## Density, transverse speed of sound and estimated Vickers hardness of crystals that contain gallium

The numbers in this table are calculated, not measured: density, transverse speed of sound and estimated Vickers hardness for 9 crystals that contain gallium, from GFN1-xTB runs in tblite 0.8.0.

<table>
<tr><th>crystal</th><th>density (g/cm³)</th><th>transverse speed of sound (km/s)</th><th>estimated Vickers hardness (GPa)</th></tr>
<tr><td>AlGa5SbAs5 (Pm)</td><td>4.940</td><td>2.32</td><td>4</td></tr>
<tr><td>Ga5BAs6 (P3m1)</td><td>5.052</td><td>2.38</td><td>4</td></tr>
<tr><td>AlGa5As5P (P3m1)</td><td>4.623</td><td>2.39</td><td>4</td></tr>
<tr><td>Ga2InAs2P (Imm2)</td><td>5.018</td><td>2.41</td><td>4</td></tr>
<tr><td>Al3Ga2InAs5P (Cm)</td><td>4.492</td><td>2.42</td><td>4</td></tr>
<tr><td>AlGaIn6P8 (Pm)</td><td>4.250</td><td>2.55</td><td>4</td></tr>
<tr><td>Ga5InAs3P3 (P31m)</td><td>4.619</td><td>2.66</td><td>5</td></tr>
<tr><td>Al2Ga3InP6 (C2)</td><td>3.463</td><td>3.24</td><td>5</td></tr>
<tr><td>AlGa2P3 (P3m1)</td><td>3.246</td><td>3.41</td><td>6</td></tr>
</table>

On the whole, crystals with a higher density have a lower transverse speed of sound, though not every pair follows this. Compare Ga5BAs6 with AlGa5SbAs5: density is 5.052 g/cm³ and 4.940 g/cm³, transverse speed of sound is 2.38 km/s and 2.32 km/s. So Ga5BAs6 has the higher density but the higher transverse speed of sound. The transverse speed of sound runs from 2.32 km/s for AlGa5SbAs5 up to 3.41 km/s for AlGa2P3.